## Table of effective electron mass and mean nearest-neighbour distance for crystals that contain chlorine

The table covers 9 crystals that contain chlorine. Its columns give the effective electron mass and mean nearest-neighbour distance. Every value comes from a calculation with r2SCAN+D3(BJ) in GPAW.

```
crystal     structure  electron mass (mₑ)  mean nearest-neighbour distance (Å)
CuBiSCl2         Cmcm               0.457                                 2.55
K2SnI4BrCl       I4mm               0.264                                 2.96
MgZnCl4         P-4m2               0.448                                 2.31
NaAgCl2        P4/mmm               0.322                                 2.76
KCl         rock salt               0.446                                 3.10
Be2Br3Cl           Cm               0.558                                 2.11
GaTeCl           Pnnm               0.475                                 2.34
HfCl4            P2/c               2.525                                 2.38
BeBrCl           Ima2               0.558                                 2.08
```

In effective electron mass, HfCl4 leads the table with 2.525 mₑ. K2SnI4BrCl comes last with 0.264 mₑ. Where the mean nearest-neighbour distance is larger, the effective electron mass is mostly smaller. Check HfCl4 and MgZnCl4 for yourself. HfCl4 has the larger mean nearest-neighbour distance (2.38 Å, against 2.31 Å for MgZnCl4), yet its effective electron mass (2.525 mₑ) is larger than that of MgZnCl4 (0.448 mₑ). With 2.34 Å and 2.38 Å, the mean nearest-neighbour distance of GaTeCl and HfCl4 is nearly the same. The effective electron mass of GaTeCl is 0.475 mₑ, that of HfCl4 is 2.525 mₑ.